For 6 crystals of space group R3m, the minimum direct gaps were calculated with PW91 in FLEUR and are given in the table. The crystal structures were relaxed beforehand with PBEsol. The mean atomic mass column follows directly from each formula.

| crystal | minimum direct gap (eV) | mean atomic mass (u) |
|---|---|---|
| Al2O3 | 4.23 | 20 |
| ScZnGaO4 | 2.49 | 35 |
| ScZnInO4 | 1.58 | 41 |
| Ti2Pt2SiGe | 1.20 | 98 |
| AlBSbAs | 1.18 | 59 |
| AlGaSbAs | 0.42 | 73 |

Where the minimum direct gap is larger, the mean atomic mass is mostly lower. Ti2Pt2SiGe goes against this: its minimum direct gap is larger than that of AlBSbAs (1.20 eV against 1.18 eV), yet its mean atomic mass is higher (98 u against 59 u).